Computed mean nearest-neighbour distance and formation energy for crystals that contain nitrogen

The following table holds 7 crystals that contain nitrogen together with their mean nearest-neighbour distance and formation energy, all calculated by me with LDA in GPAW.

```
crystal,mean nearest-neighbour distance (Å),formation energy (eV/atom)
La2ZrS2N2 (P-6m2),2.456,-1.60
GaIn5N6 (P3m1),2.082,-0.24
ZrTiN2 (P4/mmm),2.183,-2.10
Hf2GeN4 (P2_1/m),1.933,-1.23
CrMoN2 (P3m1),2.049,-0.86
TaNbN2 (P2/m),2.143,-1.38
ScGaN2 (P4/nmm),2.074,-1.31
```

Among these crystals, the mean nearest-neighbour distance of La2ZrS2N2 is largest, at 2.456 Å, while that of Hf2GeN4 is smallest, at 1.933 Å. In most cases, the crystal with the higher formation energy has the smaller mean nearest-neighbour distance. Not every pair follows this. For GaIn5N6 the formation energy is -0.24 eV/atom and for Hf2GeN4 it is -1.23 eV/atom, so GaIn5N6 has the higher formation energy, yet the mean nearest-neighbour distance of GaIn5N6, 2.082 Å, is larger than that of Hf2GeN4, 1.933 Å.